**Computed maximum gap near the Fermi level and substitution energy of some point defects in crystals that contain magnesium**

The table collects calculated maximum gap near the Fermi level and substitution energy for 10 point defects in crystals that contain magnesium. The method was r2SCAN, and the program VASP 6.6.1.

```
crystal    crystal structure                      defect  max. gap near the Fermi level (eV)  substitution energy (eV)
MgSiO3                  C2/c  Ge-doped, cell of 60 atoms                                5.18                     3.639
MgO                rock salt  Na-doped, cell of 32 atoms                                5.73                     4.926
Mg4SiSnO8              F-43m  Al-doped, cell of 28 atoms                                3.50                     1.435
MgCN2                   R-3m  In-doped, cell of 64 atoms                                2.52                     4.485
MgZnSe2                I-42d  In-doped, cell of 32 atoms                                1.89                     2.636
MgSe                wurtzite   P-doped, cell of 48 atoms                                2.23                     3.171
MgZn2O3                 P3m1  Ga-doped, cell of 24 atoms                                1.61                     0.264
MgGeP2                Pna2_1  Si-doped, cell of 32 atoms                                1.72                    -0.497
Mg3Zn5O8                  Cm  Al-doped, cell of 32 atoms                                2.13                    -2.441
MgAl2O4               spinel  Ge-doped, cell of 56 atoms                                3.91                     6.615
```

Looking down the column for maximum gap near the Fermi level, we find the largest value for Na-doped MgO (5.73 eV) and the smallest for Ga-doped MgZn2O3 (1.61 eV). On the whole, the substitution energy is higher where the maximum gap near the Fermi level is larger, though the tendency is not without exceptions. An exception is Al-doped Mg4SiSnO8: its maximum gap near the Fermi level is larger than that of P-doped MgSe (3.50 eV against 2.23 eV), yet its substitution energy is lower (1.435 eV against 3.171 eV). Dividing the table into the 3 crystals that contain zinc and those that do not gives mean maximum gap near the Fermi level values of 1.88 eV and 3.54 eV respectively.